## The maximum shift of a host atom, defect formation energy and outward shift of the neighbours of oxygen vacancies in crystals that contain oxygen

The table below listed the maximum shift of a host atom, defect formation energy and outward shift of the neighbours of 17 oxygen vacancies in crystals that contain oxygen, all calculated with SevenNet-l3i5+D3(BJ) in SevenNet.

```
crystal          crystal structure                                                                              defect  max. shift of a host atom (Å)  defect formation energy (eV)  mean outward shift of neighbours (Å)
Si2GeSnO8                     Immm                                          O vacancy (next to 2 Si), cell of 35 atoms                           0.81                           3.7                                  0.17
Mg2ZnCdO4                     Pmm2                                           O vacancy (site 1 of 4), cell of 31 atoms                           0.31                           4.7                                 -0.02
GeSn3O8                       P2/m                                           O vacancy (site 1 of 4), cell of 23 atoms                           0.11                           4.4                                 -0.02
InHO2                       Pmn2_1                                           O vacancy (site 2 of 2), cell of 31 atoms                           0.68                           4.4                                  0.08
MgZnO2                        P3m1                                           O vacancy (site 8 of 8), cell of 47 atoms                           0.29                           4.0                                 -0.26
Ba3Sr2Ta2Nb2O15               P3m1                                           O vacancy (site 1 of 5), cell of 23 atoms                           0.30                           5.5                                  0.21
MgZn4O5                         Cm                                           O vacancy (site 1 of 5), cell of 29 atoms                           0.25                           4.1                                 -0.24
TiO2                      P4_2/mnm                                                         O vacancy, cell of 23 atoms                           0.32                           4.7                                  0.25
ScGa3O6                         Cm                                 O vacancy (next to 2 Ga and 1 Sc), cell of 29 atoms                           0.50                           5.2                                 -0.08
ZrHfTi2O8                       Cm                                           O vacancy (site 2 of 8), cell of 35 atoms                           0.29                           5.5                                  0.06
AlHO2                       Cmc2_1  O vacancy (4-fold site), +0.8% biaxial strain in the (010) plane, cell of 31 atoms                           0.14                           7.9                                 -0.09
SrTiO3                      I4/mcm                                           O vacancy (6-fold site), cell of 39 atoms                           0.15                           5.1                                  0.13
Al2CdSnO6                    P-3m1                                          O vacancy (next to 1 Al), cell of 29 atoms                           0.57                           2.2                                  0.56
Mg2ZrO4                       Imma                                 O vacancy (next to 2 Mg and 2 Zr), cell of 27 atoms                           0.29                           7.2                                 -0.06
Ti3Zn2O8                      R-3m                                           O vacancy (4-fold site), cell of 25 atoms                           0.33                           6.0                                 -0.04
NaAs3H2O9                      P-1                                           O vacancy (site 4 of 9), cell of 29 atoms                           0.32                           2.7                                  0.03
ZrO2                      P4_2/nmc                                                         O vacancy, cell of 47 atoms                           0.13                           0.7                                  0.00
```

The highest defect formation energy in the table belonged to the O vacancy in AlHO2, at 7.9 eV, while the O vacancy in ZrO2 had the lowest defect formation energy, at 0.7 eV. In this table, the defect formation energy and the outward shift of the neighbours showed no clear relation to each other.

We treated the defects as neutral and referred their energies to the pure elements as the source and sink of atoms.